**Calculated Fermi velocity and volume per atom of crystals of space group R-3m**

The table gives Fermi velocity and volume per atom for 18 crystals of space group R-3m, calculated with LDA in VASP 6.6.1.

```
crystal  mean Fermi velocity (×10⁵ m/s)  volume per atom (Å³)
Ca2N                              4.522                 22.29
Sn2CO                             6.180                 14.17
ZnPd3                             4.108                 13.88
LaHfN2                            7.238                 13.65
IrRu                              7.187                 13.54
NiAg                              3.142                 13.10
BeAl                             12.734                 12.47
NiIr                              3.552                 12.26
ZrTaC2                            7.178                 11.60
ZrHfN2                            8.777                 11.38
Nb2BC                             4.954                 11.32
ZrWC2                             6.082                 11.15
HfWC2                             6.308                 10.92
NiCu3                             5.671                 10.67
TiWC2                             6.123                  9.88
CoPtO2                            5.737                  9.87
NbRuN2                            5.728                  9.72
NbCrN2                            5.058                  9.19
```

Knowing the volume per atom of a crystal in this table says little about its Fermi velocity. BeAl and NiIr have nearly the same volume per atom (12.47 Å³ and 12.26 Å³) but clearly different Fermi velocity: 12.734 ×10⁵ m/s against 3.552 ×10⁵ m/s.